All values in this table were calculated with revTPSS, using VASP. It covers the ionisation energy, band gap and electron affinity of 8 single layers. The crystal structures had been relaxed with PBE beforehand.

\begin{tabular}{lrrr}
\hline
crystal & ionisation energy (eV) & band gap (eV) & electron affinity (eV) \\
\hline
TiSn2S6 & 6.52 & 0.687 & 5.83 \\
Si3GeC4 & 5.00 & 2.491 & 2.51 \\
MgCdI4 & 6.50 & 2.513 & 3.98 \\
GeC & 4.88 & 2.194 & 2.68 \\
GaAuBr4 & 5.52 & 0.825 & 4.70 \\
Hf3Te2SeS3 & 5.09 & 0.300 & 4.79 \\
B2CS & 4.75 & 1.435 & 3.31 \\
SnS2 & 6.89 & 1.663 & 5.22 \\
\hline
\end{tabular}

SnS2 came out with the highest ionisation energy, 6.89 eV. At the other end, B2CS gave 4.75 eV. As a rule, where the electron affinity was larger, the ionisation energy was higher too.

Hf3Te2SeS3 and MgCdI4 went against this trend. Hf3Te2SeS3 had the larger electron affinity of the two (4.79 eV against 3.98 eV), yet its ionisation energy was lower: 5.09 eV against 6.50 eV. The 3 crystals that contain carbon had a mean ionisation energy of 4.88 eV, the others one of 6.10 eV.